**Table of band gap, effective electron mass, volume per atom and density for crystals of four elements**

The table below holds band gap, effective electron mass, volume per atom and density for 12 crystals of four elements. All values were calculated with r2SCAN using the unnamed plane-wave code.

```
crystal       structure  band gap (eV)  electron mass (mₑ)  volume per atom (Å³)  density (g/cm³)
Li8SeS3O16           P1            5.6                1.49                  11.9            2.416
NaH3SeO5             Cc            4.6                0.64                  11.5            2.665
MgZnC2N4           P2/m            2.5                0.59                  10.7            3.286
Cs3Sn2PbBr9       P-3m1            1.1                0.17                  40.3            4.290
Cs2Cd2Br3Cl3       Pmm2            1.7                0.23                  31.6            4.400
Mg3ZrSn2O9        P-3m1            2.1                0.35                  13.4            4.517
YAlGa2O6             Cm            3.7                0.35                  11.5            5.056
Zn4SiSnO8           I-4            2.4                0.29                  12.3            5.158
Na2TaNbO6        P4/mmm            2.1                0.43                  12.3            5.618
YSc7In4N12         I4mm            0.8                0.30                  12.1            5.887
Sc2TaNbO8            C2            3.8                2.35                  11.0            6.197
SrCaHf2O6        P4/mmm            4.3                0.50                  13.8            6.995
```

The largest band gap belongs to Li8SeS3O16 (5.6 eV) and the smallest to YSc7In4N12 (0.8 eV). Crystals with a larger effective electron mass mostly have a larger band gap as well. YSc7In4N12 and Cs2Cd2Br3Cl3 go against the trend. Effective electron mass: 0.30 mₑ and 0.23 mₑ. Band gap: 0.8 eV and 1.7 eV, so the band gap of YSc7In4N12 is smaller. Mean band gap: 3.6 eV for the 8 crystals that contain oxygen, 1.5 eV for the others. Not all of these crystals are necessarily makeable. This type of calculation does not decide that, and some exist only on paper.